The table below lists the mean nearest-neighbour distance, formation energy and density of 20 crystals of space group P4_2/mnm, which I calculated with MACE-MPA-0 in MACE.

| crystal | mean nearest-neighbour distance (Å) | formation energy (eV/atom) | density (g/cm³) |
|---|---|---|---|
| Be3B2O6 | 1.548 | -2.4929 | 3.1 |
| MgP2O6 | 1.743 | -2.0691 | 4.1 |
| SiO2 | 1.779 | -2.7758 | 4.1 |
| TiO2 | 1.960 | -3.1796 | 4.1 |
| MgAs2O6 | 1.884 | -1.6541 | 5.0 |
| Rb3PtO2 | 2.402 | -1.0369 | 5.2 |
| Ti2Sn3O10 | 2.003 | -2.3429 | 5.7 |
| MgSb2O6 | 2.010 | -1.9325 | 5.8 |
| Cs3PtO2 | 2.473 | -1.0385 | 5.9 |
| GeO2 | 1.899 | -1.7836 | 6.0 |
| TcO2 | 1.945 | -1.5568 | 6.7 |
| Ga3Fe | 2.362 | -0.2184 | 6.9 |
| MgBi2O6 | 2.109 | -1.4171 | 7.4 |
| MgTa2O6 | 2.005 | -3.0466 | 7.6 |
| WS2 | 2.378 | -0.3696 | 7.6 |
| NbNi4P2 | 2.274 | -0.6310 | 7.8 |
| LuNi4P2 | 2.346 | -0.8413 | 8.8 |
| HfO2 | 2.097 | -3.7127 | 9.1 |
| Ta2Al | 2.665 | -0.2466 | 12.5 |
| AlW2 | 2.562 | -0.0213 | 14.3 |

Sorting by formation energy roughly sorts by mean nearest-neighbour distance too, since higher formation energies tend to come with larger mean nearest-neighbour distances. An exception is MgAs2O6: its formation energy is higher than that of HfO2 (-1.6541 eV/atom against -3.7127 eV/atom), yet its mean nearest-neighbour distance is smaller (1.884 Å against 2.097 Å).

I split the table: the 14 crystals that contain oxygen average -2.1456 eV/atom in formation energy, the remaining ones -0.3880 eV/atom. Down one group, with everything else fixed, the formation energy goes up at some steps and down at others: MgP2O6 -2.0691 eV/atom, MgAs2O6 -1.6541 eV/atom, MgSb2O6 -1.9325 eV/atom, MgBi2O6 -1.4171 eV/atom.